For 16 crystals that contain mercury, the formation energy, Fermi velocity and density of states near the Fermi level were calculated with PBEsol, using GPAW 26.7.0, and the results are collected in the following table.

| crystal | structure | formation energy (eV/atom) | mean Fermi velocity (×10⁵ m/s) | DOS within 0.2 eV of the Fermi level (states/eV per atom) |
|---|---|---|---|---|
| CaHg | CsCl type | -0.6131 | 7.96 | 0.56 |
| LiMgHg | half-Heusler | -0.0736 | 9.06 | 0.47 |
| Hg2SeS | R-3m | -0.1158 | 5.48 | 0.46 |
| Na3Hg | I4/mmm | -0.1317 | 8.01 | 0.42 |
| HgSiSb2 | P4/mmm | 0.2467 | 9.49 | 0.42 |
| AlHg | WC type | 0.1344 | 12.99 | 0.41 |
| NaHg | CsCl type | -0.2317 | 10.70 | 0.41 |
| Zn2InHg | F-43m | 0.1807 | 16.10 | 0.36 |
| HgPbTeS | P4/mmm | -0.2431 | 6.60 | 0.34 |
| LuMgHg2 | Heusler | -0.4980 | 9.70 | 0.33 |
| HgCdSe2 | P4/mmm | -0.2999 | 6.04 | 0.33 |
| ZnHgSeS | P4/mmm | -0.2378 | 6.63 | 0.29 |
| CdHgS2 | P4/mmm | -0.3268 | 5.25 | 0.25 |
| ZnCu2Hg | Pmmm | 0.0015 | 11.88 | 0.24 |
| HgPbS2 | P4/mmm | -0.3023 | 7.24 | 0.22 |
| HgSnTeSe | Pmm2 | -0.2099 | 6.89 | 0.22 |

Knowing the density of states near the Fermi level of a crystal in this table does not allow a reliable estimate of its formation energy.